### Calculated defect formation energy and density of states near the Fermi level of scandium vacancies

For this part of the work we calculated the defect formation energy and density of states near the Fermi level of 8 scandium vacancies, using PBE as implemented in the unnamed plane-wave code, and the results are collected in the table below.

<table>
<tr><th>crystal</th><th>crystal structure</th><th>defect</th><th>defect formation energy (eV)</th><th>DOS within 0.4 eV of the Fermi level (states/eV per atom)</th></tr>
<tr><td>BaSc4Si3</td><td>P4/mmm</td><td>Sc vacancy, cell of 31 atoms</td><td>1.9</td><td>0.81</td></tr>
<tr><td>Y3ScCu4</td><td>Im-3m</td><td>Sc vacancy, cell of 31 atoms</td><td>1.8</td><td>0.77</td></tr>
<tr><td>ScTaFeCo</td><td>P4mm</td><td>Sc vacancy, cell of 31 atoms</td><td>2.7</td><td>0.68</td></tr>
<tr><td>Sc5Ta5Ge6</td><td>Pm</td><td>Sc vacancy (site 4 of 4), cell of 31 atoms</td><td>2.6</td><td>0.61</td></tr>
<tr><td>ScNbB2</td><td>Pmn2_1</td><td>Sc vacancy, cell of 31 atoms</td><td>3.8</td><td>0.56</td></tr>
<tr><td>YScCo4B4</td><td>P4/mmm</td><td>Sc vacancy, cell of 39 atoms</td><td>4.5</td><td>0.46</td></tr>
<tr><td>ScBAs2</td><td>Cm</td><td>Sc vacancy (12-fold site), cell of 35 atoms</td><td>3.4</td><td>0.33</td></tr>
<tr><td>Sc5PN4</td><td>R-3m</td><td>Sc vacancy (site 3 of 3), cell of 29 atoms</td><td>6.2</td><td>0.11</td></tr>
</table>

The defect formation energy ranges from 1.8 eV for the Sc vacancy in Y3ScCu4 up to 6.2 eV for the Sc vacancy in Sc5PN4. There is a general tendency for the density of states near the Fermi level to be lower where the defect formation energy is higher, even if not every crystal follows it. This tendency does not hold everywhere. The Sc vacancy in BaSc4Si3 has a higher defect formation energy than the Sc vacancy in Y3ScCu4 (1.9 eV against 1.8 eV), yet its density of states near the Fermi level of 0.81 states/eV per atom is higher than the 0.77 states/eV per atom of the Sc vacancy in Y3ScCu4.